The table lists the distance to the site's neighbours and change in volume per atom of 7 point defects in crystals that contain copper, calculated with SevenNet-0 in SevenNet.

<table>
<tr><th>crystal</th><th>crystal structure</th><th>defect</th><th>mean distance to neighbours (Å)</th><th>change in volume (%)</th></tr>
<tr><td>Al2Cu</td><td>I4/mcm</td><td>25% Pt</td><td>2.60</td><td>3.1</td></tr>
<tr><td>Cu</td><td>P6_3/mmc</td><td>6.25% Zn</td><td>2.58</td><td>1.2</td></tr>
<tr><td>SrCuO2</td><td>P4/mmm</td><td>N-doped, cell of 32 atoms</td><td>1.88</td><td>0.2</td></tr>
<tr><td>TaNbCo3Cu3</td><td>P-6m2</td><td>16.7% Mn</td><td>2.60</td><td>-0.1</td></tr>
<tr><td>Al7Cu</td><td>C2/m</td><td>3.57% Si, −3.6% biaxial strain in the (001) plane</td><td>2.78</td><td>-0.3</td></tr>
<tr><td>FeCu2GeS4</td><td>I-42m</td><td>Al-doped, cell of 32 atoms</td><td>2.28</td><td>-0.4</td></tr>
<tr><td>CuO</td><td>P4_2/mmc</td><td>N-doped, cell of 32 atoms</td><td>1.89</td><td>-0.4</td></tr>
</table>

Of the crystals listed, Al7Cu with 3.57% Si has the largest distance to the site's neighbours (2.78 Å) and N-doped SrCuO2 the smallest (1.88 Å). For these crystals, the change in volume per atom and the distance to the site's neighbours appear unrelated.